The following table gives electron affinity, band gap and ionisation energy for each of 12 films that contain arsenic, as calculated at the r2SCAN level in VASP.

| crystal | crystal structure | film | electron affinity (eV) | band gap (eV) | ionisation energy (eV) |
|---|---|---|---|---|---|
| In2SbAs(11-20) | P3m1 | 4.4 Å | 3.6 | 1.80 | 5.4 |
| Al4SbAs2P(11-20) | P3m1 | 4.1 Å | 3.7 | 2.14 | 5.8 |
| GaIn4As5(100) | I-4 | 14.2 Å | 3.8 | 1.00 | 4.8 |
| AlGa4As5(010) | Cm | 4.0 Å | 3.6 | 1.97 | 5.6 |
| KSnAs(10-10) | P6_3mc | 7.1 Å | 2.7 | 0.49 | 3.2 |
| BiAsSe(110) | Pnma | 7.0 Å | 4.3 | 0.50 | 4.8 |
| GaIn2SbAs2(010) | Imm2 | 12.9 Å | 3.9 | 0.83 | 4.7 |
| Al2GaIn2As5(11-20) | R3m | 4.1 Å | 3.6 | 2.05 | 5.6 |
| Ga2In3As5(11-20) | R3m | 6.3 Å | 4.5 | 0.68 | 5.2 |
| Al2AsP(100) | Pmn2_1 | 5.9 Å | 4.4 | 1.52 | 5.9 |
| In5Sb2AsP2(11-20) | R3m | 6.5 Å | 4.4 | 0.69 | 5.1 |
| BaAgAs(11-20) | P6_3/mmc | 9.1 Å | 2.7 | 0.70 | 3.4 |

The band gap ranges from 0.49 eV for KSnAs(10-10) to 2.14 eV for Al4SbAs2P(11-20). When the crystals are compared pairwise, the one with the higher ionisation energy mostly has the larger band gap too. Not every pair follows the rule. For Ga2In3As5(11-20) the ionisation energy is 5.2 eV and for GaIn2SbAs2(010) it is 4.7 eV, yet the band gap of Ga2In3As5(11-20) (0.68 eV) is smaller than that of GaIn2SbAs2(010) (0.83 eV). The mean band gap is 0.84 eV for the crystals outside the group of 4 that contain aluminium, and 1.92 eV within that group.